Crystals of space group Cmmm compared by maximum atomic spin moments

The table lists maximum atomic spin moments for 10 crystals of space group Cmmm, calculated with r2SCAN in VASP. Relaxation of the structures had been done earlier, with PBE+U. The mean atomic mass follows directly from each formula and is not an output of the calculations.

```
crystal      max. spin moment of an atom (μB)  mean atomic mass (u)
Na2YV5O15                                0.00                    27
LiFe5F12                                 3.97                    29
Sr4ZrMn3O12                              2.88                    40
Mn5AgF12                                 4.62                    34
Ba4HfCr3O12                              2.19                    54
RbV2F7                                   1.87                    32
Sr2YFe4O8                                3.85                    41
SrV2AgO6                                 0.63                    39
La4TlNiO8                                1.41                    68
K4FeNi3F12                               3.71                    31
```

The largest maximum atomic spin moment belongs to Mn5AgF12, at 4.62 μB, and the smallest maximum atomic spin moment to Na2YV5O15, at 0.00 μB. No consistent trend links mean atomic mass and maximum atomic spin moment in these data. The 3 crystals that contain vanadium have a mean maximum atomic spin moment of 0.83 μB, the others one of 3.23 μB.